**Calculated mean nearest-neighbour distance and minimum direct gap of films with (001) faces that contain sulfur**

Below are 15 films with (001) faces that contain sulfur with their mean nearest-neighbour distance and minimum direct gap. The values come from PBEsol calculations run in VASP 6.6.1.

| crystal | crystal structure | film | mean nearest-neighbour distance (Å) | minimum direct gap (eV) |
|---|---|---|---|---|
| La2SO6(001) | C2/c | 15.9 Å | 1.86 | 4.11 |
| MgS(001) | rock salt | 12.9 Å | 2.55 | 3.11 |
| Na3PS4(001) | I-43m | 6.9 Å | 2.33 | 2.70 |
| ZnS(001) | P4_2/mnm | 7.6 Å | 2.24 | 2.63 |
| Na3PS3O(001) | – | 14 Å, O at the surface | 2.24 | 2.38 |
| Na3PTeS3(001) | – | 14 Å, Te at the surface | 2.40 | 1.65 |
| Zr3S2O4(001) | – | 8 Å, S at the surface | 2.14 | 1.64 |
| PtS2(001) | Pnnm | 7.4 Å | 2.14 | 1.44 |
| AlGaS3(001) | C2/m | 13.5 Å | 2.26 | 1.39 |
| KSbS2(001) | C2/c | 14.6 Å | 2.61 | 1.19 |
| SnS2(001) | Fd-3m | 7.8 Å | 2.51 | 1.02 |
| LiSbS2(001) | C2/c | 5.5 Å | 2.44 | 0.69 |
| MgSnS2(001) | – | 10 Å, Sn at the surface | 2.58 | 0.62 |
| Sr3Zn2S5(001) | – | 15 Å, Zn at the surface | 2.66 | 0.60 |
| Na2CdSnS4(001) | I-42m | 16.4 Å | 2.57 | 0.60 |

There is a broad trend in the table. A larger mean nearest-neighbour distance tends to go with a smaller minimum direct gap, though not in every case. Compare MgS(001) with PtS2(001). With 2.55 Å against 2.14 Å, MgS(001) has the larger mean nearest-neighbour distance. Its minimum direct gap, however, is larger, at 3.11 eV against 1.44 eV. With 2.55 Å and 2.58 Å, MgS(001) and MgSnS2(001) have almost equal mean nearest-neighbour distances. Their minimum direct gaps, 3.11 eV and 0.62 eV, are clearly apart. Crystals that contain oxygen, 3 in all, average 2.71 eV in minimum direct gap, against 1.47 eV for the rest.